**Crystals with the Heusler structure: elastic constant C11, shear modulus and lattice parameter a**

Calculations with MACE-MPA-0 in MACE gave elastic constant C11, shear modulus and lattice parameter a for 11 crystals with the Heusler structure. The results are listed below.

| crystal | C11 (GPa) | shear modulus (GPa) | a (Å) |
|---|---|---|---|
| HfRu2Sn | 338.65 | 107 | 6.4070 |
| AlFe2W | 334.02 | 105 | 5.8357 |
| AlFeCo2 | 294.16 | 100 | 5.7201 |
| TiAlNi2 | 189.27 | 55 | 5.8806 |
| TiCo2Sn | 192.68 | 51 | 6.0564 |
| MnGaNi2 | 167.39 | 45 | 5.8188 |
| MnNi2Sn | 160.93 | 42 | 6.0666 |
| Ni2AgSn | 142.19 | 31 | 6.1777 |
| LiPd2Sn | 105.59 | 29 | 6.3483 |
| Li2LaGa | 88.62 | 27 | 6.8714 |
| NbAlMo2 | 157.37 | 17 | 6.3826 |

- HfRu2Sn has the highest shear modulus in the table, 107 GPa. The lowest shear modulus belongs to NbAlMo2, with 17 GPa.
- A higher shear modulus mostly goes with a higher elastic constant C11.
- LiPd2Sn does not follow this. Its shear modulus is higher than that of NbAlMo2, 29 GPa against 17 GPa. Yet its elastic constant C11 is lower: 105.59 GPa against 157.37 GPa.